Fermi velocity, degree of spin polarisation near the Fermi level and formation energy in crystals of space group Pmm2 that contain oxygen

I ran PBE calculations in GPAW for 6 crystals of space group Pmm2 that contain oxygen, and the table collects the resulting Fermi velocity, degree of spin polarisation near the Fermi level and formation energy. I include the mean atomic mass for reference. It depends only on the formula.

```
crystal,mean Fermi velocity (×10⁵ m/s),degree of spin polarisation (%),formation energy (eV/atom),mean atomic mass (u)
TiHClO,2.44,13,-1.2693,25
KTiSeO,1.69,99,-1.5639,45
KTiTeO,1.87,81,-1.3675,58
KTiSO,1.79,93,-1.6596,34
CsTiSeO,1.80,91,-1.5177,69
RbTiSeO,1.72,98,-1.5316,57
```

The degrees of spin polarisation near the Fermi level range from 13 % for TiHClO up to 99 % for KTiSeO. If I sort the crystals by degree of spin polarisation near the Fermi level, I get exactly the reverse of their order by Fermi velocity, without a single exception.

The 3 crystals that contain selenium average 96 % in degree of spin polarisation near the Fermi level. The remaining ones average 62 %. Consider KTiSO 93 %, KTiSeO 99 %, KTiTeO 81 %. Each step swaps one element for the next one down its group, yet the degree of spin polarisation near the Fermi level does not move the same way at every step.